# Comparison of films that contain tungsten by work function and density of states near the Fermi level

We calculate work function and density of states near the Fermi level for 13 films that contain tungsten with PBE, using SIESTA 5.4.2, and list them below. A prior relaxation with PBEsol supplies the structures used here.

```
crystal,crystal structure,film,work function (eV),DOS within 0.2 eV of the Fermi level (states/eV per atom)
IrWO5(010),Amm2,7.8 Å,5.619,0.36
WP2(110),C2/m,11.6 Å,4.872,0.46
WSiGe(100),I4mm,4.9 Å,4.616,0.47
WAs2(100),C2/m,11.9 Å,4.537,0.56
FeCo2WP2(100),Pmn2_1,7.2 Å,4.457,1.00
WMoSi4(100),C2/m,8.1 Å,4.412,0.53
NbW4(010),Fmmm,4.5 Å,4.238,1.04
W3Si5Ge(010),Cm,9.1 Å,4.226,0.52
TiW(010),Cmmm,6.8 Å,4.213,1.54
TaWSi2Ge2(010),Amm2,9.3 Å,4.098,0.57
W2Mo(10-10),CdI2 type,11.6 Å,3.829,0.66
NbWMo(100),Fmm2,6.3 Å,3.387,1.37
TaWMo(100),I4mm,4.8 Å,3.169,1.15
```

A higher density of states near the Fermi level mostly comes with a smaller work function. Not every pair follows the rule. The density of states near the Fermi level of FeCo2WP2(100) is higher than that of W3Si5Ge(010), 1.00 states/eV per atom against 0.52 states/eV per atom, yet its work function, 4.457 eV, is larger than that of W3Si5Ge(010), 4.226 eV. Another case: NbW4(010) shows a higher density of states near the Fermi level than TaWSi2Ge2(010) does (1.04 states/eV per atom and 0.57 states/eV per atom), and still its work function, at 4.238 eV, is larger than the 4.098 eV of TaWSi2Ge2(010). Of all entries, IrWO5(010) has the largest work function, 5.619 eV, and TaWMo(100) the smallest, 3.169 eV.